Computed volume per atom, density and formation energy for a set of crystals that contain indium

For 17 crystals that contain indium we collect here the volume per atom, density and formation energy, obtained from calculations with PBEsol in the unnamed plane-wave code.

```
crystal,structure,volume per atom (Å³),density (g/cm³),formation energy (eV/atom)
InBi2N3,P-3m1,15.2,10.5,0.55
In2Au2SnSb,R3m,24.3,9.8,-0.15
InCu5,R32,12.9,9.3,0.03
In3Ag2,C2/m,21.1,8.8,0.01
In4SnPb3,I-42m,28.3,8.8,0.08
Zr3In2Ag3,Pmm2,19.9,8.6,-0.08
GaInN2,R-3m,11.0,8.1,0.06
TiIn2,I4/mmm,20.6,7.5,-0.03
InSb,R-3m,27.5,7.1,0.01
Zr4In2BO,P-3m1,18.2,7.1,-0.97
In3Cu5O4,C2/m,15.8,6.4,-0.38
Ti2InGe,P6_3/mmc,18.8,6.2,-0.27
Sc4Ga3InN8,P2/m,10.9,5.9,-0.99
GaInSb2,Pmn2_1,31.5,5.6,-0.09
YSc3InN5,I4mm,12.1,5.6,-1.51
Al2In2As3N,Amm2,21.6,5.0,-0.23
Al3InC2O2,P3m1,12.4,4.2,-0.83
```

The formation energy and the density broadly go together: where the formation energy is higher, the density is usually higher as well. One exception is GaInN2: its formation energy of 0.06 eV/atom is higher than that of In2Au2SnSb (-0.15 eV/atom), but its density, 8.1 g/cm³, is lower than the 9.8 g/cm³ of In2Au2SnSb. If we separate out the 3 crystals that contain oxygen, their mean density comes to 5.9 g/cm³, while the rest average 7.6 g/cm³.